### Computed surface energy and density of states near the Fermi level of films that contain copper

Each row is one of 9 films that contain copper. The columns hold the surface energy and density of states near the Fermi level. We calculated them in VASP 6.6.1 with PBE.

```
crystal	crystal structure	film	surface energy (J/m²)	DOS within 0.2 eV of the Fermi level (states/eV per atom)
CuAg2Sn(100)	Pmn2_1	4.7 Å	0.6	0.54
CuAu(110)	P4/mmm	6.1 Å	1.1	0.32
Zn2Cu3(001)	Immm	20.0 Å	1.4	0.28
Al6CuPt2(10-10)	P-3m1	10.8 Å	1.5	0.41
TiAlCu2(110)	P4mm	6.2 Å	1.5	0.81
AlNiCu2(11-20)	P3m1	4.0 Å	1.6	0.85
TiCu2Mo(100)	Pmn2_1	8.8 Å	1.6	0.90
CoNiCuIr(110)	Pmm2	8.5 Å	1.9	1.26
Co2Ni3Cu2(11-20)	R3m	6.2 Å	2.1	1.14
```

Of all crystals here, CoNiCuIr(110) has the highest density of states near the Fermi level: 1.26 states/eV per atom. Zn2Cu3(001) has the lowest density of states near the Fermi level: 0.28 states/eV per atom. Compare the density of states near the Fermi level with the surface energy. On the whole, a higher density of states near the Fermi level comes with a higher surface energy.

Take CuAg2Sn(100) and Zn2Cu3(001). The density of states near the Fermi level of CuAg2Sn(100) is higher, 0.54 states/eV per atom against 0.28 states/eV per atom. But its surface energy is lower, 0.6 J/m² against 1.4 J/m². The mean density of states near the Fermi level is 1.08 states/eV per atom for the 3 crystals that contain nickel. It is 0.54 states/eV per atom for all the others.